**Mean nearest-neighbour distance, maximum zone-centre phonon frequency without LO shift, density and minimum optical phonon frequency of crystals that contain sulfur: calculated values**

This table contains 9 crystals that contain sulfur. For each, the mean nearest-neighbour distance, maximum zone-centre phonon frequency without LO shift, density and minimum optical phonon frequency were calculated with PET-OMAD-S in UPET.

```
crystal           mean nearest-neighbour distance (Å)  max. phonon at Γ, no LO shift (cm⁻¹)  density (g/cm³)  min. optical phonon at Γ (cm⁻¹)
In3Te2S (P-3m1)                                 2.935                                   143            6.577                             59.2
Sn3SeS2 (P-3m1)                                 2.897                                   209            5.646                             34.5
In2TeS (R-3m)                                   2.892                                   144            6.365                             76.9
Ge4Se3S (Pmmm)                                  2.732                                   181            5.560                           -111.5
Sr6CSN2 (P4/mmm)                                2.667                                   487            4.085                           -165.0
Au8S (F-43m)                                    2.589                                   447           15.668                            -41.4
ZnCuAgSnS4 (I-4)                                2.324                                   326            4.834                             54.2
FeS2 (Pnnm)                                     2.193                                   459            5.109                            199.4
Al2CS (P3m1)                                    2.035                                   724            2.651                            152.2
```

In the table, the density of Au8S (15.668 g/cm³) is the highest, and that of Al2CS (2.651 g/cm³) the lowest. Ordering the crystals by density shows that the maximum zone-centre phonon frequency without LO shift is generally lower where the density is higher. The tendency does not hold for Au8S compared with Ge4Se3S. Although the density of Au8S is higher, at 15.668 g/cm³ against 5.560 g/cm³, its maximum zone-centre phonon frequency without LO shift of 447 cm⁻¹ is higher than the 181 cm⁻¹ of Ge4Se3S.

Phonon frequencies below zero in this table are imaginary frequencies written with a negative sign. They indicate that this form of the structure is not stable.